The maximum shift of a host atom and outward shift of the neighbours were calculated for 9 point defects in crystals that contain gallium. The method is PBE. The program is VASP 6.6.1.

```
crystal      crystal structure                                                defect  max. shift of a host atom (Å)  mean outward shift of neighbours (Å)
AlGa2Sb2As                  Cm  Ga vacancy (next to 1 As and 3 Sb), cell of 35 atoms                            0.3                                 -0.24
Al2GaSb3                  P3m1            Al vacancy (site 2 of 2), cell of 23 atoms                            0.3                                 -0.23
Sr2GaIn2Pb                P3m1                          Pb vacancy, cell of 23 atoms                            0.6                                 -0.64
AlGa3In2Sb6               P3m1     Al-on-Ga antisite (site 1 of 3), cell of 36 atoms                            0.0                                  0.00
ScAl2GaO6                   R3                   Sc-on-Ga antisite, cell of 40 atoms                            0.1                                  0.06
GaP                       R-3m                    Ga-on-P antisite, cell of 28 atoms                            0.1                                  0.08
Ga2SbP                     R3m     Ga-on-Sb antisite (site 1 of 2), cell of 32 atoms                            0.2                                 -0.15
Ga5InAs5P                   Cm            Ga vacancy (site 3 of 5), cell of 35 atoms                            0.3                                 -0.13
Ga2In2SbAs3                 Cm     Sb-on-As antisite (site 2 of 3), cell of 32 atoms                            0.1                                  0.13
```

The outward shift of the neighbours and the maximum shift of a host atom tend to move in opposite directions. A larger outward shift of the neighbours mostly goes with a smaller maximum shift of a host atom. The tendency does not hold for the Ga-on-P antisite in GaP and the Al-on-Ga antisite in AlGa3In2Sb6. The outward shift of the neighbours of the Ga-on-P antisite in GaP is larger (0.08 Å, against 0.00 Å for the Al-on-Ga antisite in AlGa3In2Sb6). Its maximum shift of a host atom is larger (0.1 Å, against 0.0 Å). The outward shift of the neighbours is largest for the Sb-on-As antisite in Ga2In2SbAs3 (0.13 Å) and smallest for the Pb vacancy in Sr2GaIn2Pb (-0.64 Å).